Formation energy and basal-plane product of resistivity and mean free path calculated for crystals of two elements

The table below gives the formation energy and basal-plane product of resistivity and mean free path of 8 crystals of two elements. All values were obtained from r2SCAN calculations carried out in the unnamed plane-wave code.

```
crystal,structure,formation energy (eV/atom),basal-plane product of resistivity and mean free path (×10⁻¹⁶ Ω m²)
TaN,P-62m,-1.35,34.670
ZrS,NiAs type,-1.78,19.201
SrGa2,P6/mmm,-0.60,17.254
CaCu5,P6/mmm,-0.11,12.294
SrB2,P6/mmm,0.12,10.890
PtSn,NiAs type,-0.61,8.595
NbMo2,CdI2 type,-0.09,7.410
GaCu,P3m1,0.09,7.297
```

In general, the basal-plane product of resistivity and mean free path tends to be smaller where the formation energy is higher. This tendency is not without exceptions. CaCu5 has a higher formation energy than PtSn (-0.11 eV/atom against -0.61 eV/atom), yet its basal-plane product of resistivity and mean free path is larger (12.294 ×10⁻¹⁶ Ω m² against 8.595 ×10⁻¹⁶ Ω m²). SrB2 shows the highest formation energy (0.12 eV/atom) and ZrS the lowest (-1.78 eV/atom).